**Point defects in crystals that contain vanadium: maximum atomic spin moment and density of states near the Fermi level**

The maximum atomic spin moment and density of states near the Fermi level of 7 point defects in crystals that contain vanadium were calculated with LDA in Quantum ESPRESSO 7.5 and are gathered in the table that follows. The geometries are taken from an earlier relaxation carried out with PBE+D3(BJ).

| crystal | crystal structure | defect | max. spin moment of an atom (μB) | DOS within 0.4 eV of the Fermi level (states/eV per atom) |
|---|---|---|---|---|
| VMoTeS3 | P3m1 | S-on-Mo antisite, cell of 24 atoms | 0.003 | 0.504 |
| VReS4 | P-6m2 | 25% Sb | 0.001 | 0.459 |
| VWTe2S2 | P-6m2 | 25% Sb | 0.518 | 0.442 |
| VSbSe4 | P-6m2 | 25% Cl | 0.812 | 0.399 |
| VCrS4 | P-6m2 | Cr-on-V antisite, cell of 24 atoms | 0.004 | 0.371 |
| VMoS4 | P-6m2 | Sb-doped, cell of 24 atoms | 0.001 | 0.340 |
| VW2MoS8 | P3m1 | 12.5% Sb | 0.104 | 0.326 |

Of the crystals in the table, the S-on-Mo antisite in VMoTeS3 has the highest density of states near the Fermi level, at 0.504 states/eV per atom, and VW2MoS8 with 12.5% Sb has the lowest, at 0.326 states/eV per atom. Whatever the maximum atomic spin moment, the density of states near the Fermi level varies without any evident dependence on it in this set.